**Results for crystals that contain oxygen: band gap and effective electron mass**

For 9 crystals that contain oxygen, the band gap and effective electron mass were calculated with SCAN, using VASP, and are collected in the following table. The calculations were done on structures that had previously been relaxed with PBEsol.

<table>
<tr><th>crystal</th><th>band gap (eV)</th><th>electron mass (mₑ)</th></tr>
<tr><td>ScAlBi2O6 (C2/m)</td><td>1.74</td><td>0.230</td></tr>
<tr><td>SiGePb2O8 (Pm)</td><td>0.39</td><td>0.280</td></tr>
<tr><td>BaSrTiPbO6 (Cm)</td><td>1.97</td><td>0.389</td></tr>
<tr><td>HfZnO3 (R3c)</td><td>4.16</td><td>0.403</td></tr>
<tr><td>TiSn2Pb3O9 (Pm)</td><td>2.31</td><td>0.452</td></tr>
<tr><td>Ba2SrHf3O9 (P4/mmm)</td><td>4.16</td><td>0.479</td></tr>
<tr><td>BaSrZrTiO6 (Pmmm)</td><td>2.75</td><td>0.641</td></tr>
<tr><td>NaLiTaNbO6 (R3)</td><td>3.61</td><td>1.277</td></tr>
<tr><td>ZrO2 (P2_1/c)</td><td>4.13</td><td>1.465</td></tr>
</table>

Averaged over the 3 crystals that contain lead, the band gap comes to 1.56 eV. The other crystals give a mean of 3.42 eV. Where the effective electron mass is larger, the band gap is mostly larger too. This does not hold for BaSrZrTiO6 and HfZnO3. The effective electron mass of BaSrZrTiO6 is larger (0.641 mₑ against 0.403 mₑ), but its band gap is smaller, at 2.75 eV against 4.16 eV.